This table covers 15 crystals of space group I4/mmm. For each crystal it gives shear modulus, density and mean nearest-neighbour distance, as calculated with PBEsol in VASP.

| crystal | shear modulus (GPa) | density (g/cm³) | mean nearest-neighbour distance (Å) |
|---|---|---|---|
| Mg3Pb2As2O2 | 42.75 | 6.8 | 2.46 |
| SrAu2Si2 | 45.42 | 9.2 | 2.64 |
| K2MgH2F2 | 21.68 | 2.2 | 2.22 |
| SnPb4Te5 | 27.92 | 8.0 | 3.19 |
| ThNi2Si2 | 80.84 | 8.7 | 2.48 |
| Li3BrCl2 | 21.61 | 2.7 | 2.51 |
| Sc2SeO2 | 36.97 | 4.6 | 2.27 |
| Zn2CdBr4F2 | 15.28 | 4.5 | 2.32 |
| Ta2VC3 | 222.24 | 12.0 | 2.13 |
| Sr2Hg | 14.32 | 5.6 | 3.37 |
| Zr4TaC5 | 188.19 | 8.2 | 2.27 |
| Bi2Cl5F | 15.78 | 3.6 | 2.53 |
| Sr2ZnN2 | 37.46 | 4.8 | 2.10 |
| Cs2InAgBr2Cl4 | 11.59 | 4.4 | 2.81 |
| Zn3Br4F2 | 15.21 | 4.3 | 2.23 |

A higher shear modulus mostly goes with a higher density. This is a tendency, not a strict rule. The tendency fails for K2MgH2F2 and Sr2Hg. The shear modulus is 21.68 GPa for K2MgH2F2 and 14.32 GPa for Sr2Hg. The density is 2.2 g/cm³ for K2MgH2F2 and 5.6 g/cm³ for Sr2Hg, so that of K2MgH2F2 is lower. Li3BrCl2 and Cs2InAgBr2Cl4 likewise run against the tendency. The shear modulus of Li3BrCl2, 21.61 GPa, is higher than that of Cs2InAgBr2Cl4, 11.59 GPa. The density of Li3BrCl2, 2.7 g/cm³, is still lower than that of Cs2InAgBr2Cl4, 4.4 g/cm³. At 222.24 GPa, Ta2VC3 has the highest shear modulus in the table. At the other end stands Cs2InAgBr2Cl4, with 11.59 GPa. Not every crystal listed here is known to be makeable. Some exist only as calculated structures.